In the table below are the work function and mean nearest-neighbour distance of 13 films with (010) faces. These values were not taken from elsewhere but calculated by us with rev-vdW-DF2 in CP2K 2026.2.

```
crystal                              film  work function (eV)  mean nearest-neighbour distance (Å)
Ge3Pb3S2O10(010)   10 Å, S at the surface               6.063                                2.031
NiSi2P3(010)       11 Å, P at the surface               5.702                                2.247
NiSi2AsP2(010)    11 Å, As at the surface               5.234                                2.286
Ti5Ni3Pt2(010)    10 Å, Pt at the surface               4.901                                2.486
RuTe2(010)        13 Å, Te at the surface               4.786                                2.619
Ti5Ni3Pd2(010)    10 Å, Pd at the surface               4.773                                2.487
TiNi(010)         10 Å, Ni at the surface               4.549                                2.456
NiSi2SbP2(010)    11 Å, Sb at the surface               4.450                                2.332
Ti5Co2Ni3(010)    10 Å, Co at the surface               4.435                                2.425
Ti4Si2GePb(010)    7 Å, Pb at the surface               4.351                                2.649
Ti2SiGe(010)       7 Å, Ge at the surface               4.324                                2.642
Ti4PdSi2Ge(010)    7 Å, Pd at the surface               4.302                                2.565
Ti4PtSi2Ge(010)    7 Å, Pt at the surface               4.255                                2.587
```

The work function ranges from 4.255 eV for Ti4PtSi2Ge(010) up to 6.063 eV for Ge3Pb3S2O10(010). There is a general tendency for the mean nearest-neighbour distance to be smaller where the work function is larger, even if not every crystal follows it.

This tendency does not hold everywhere. RuTe2(010) has a larger work function than Ti5Co2Ni3(010) (4.786 eV against 4.435 eV), yet its mean nearest-neighbour distance of 2.619 Å is larger than the 2.425 Å of Ti5Co2Ni3(010). Ti5Ni3Pt2(010) and NiSi2SbP2(010) form a further exception: Ti5Ni3Pt2(010) has the larger work function of the two (4.901 eV against 4.450 eV), yet its mean nearest-neighbour distance of 2.486 Å is larger than the 2.332 Å of NiSi2SbP2(010).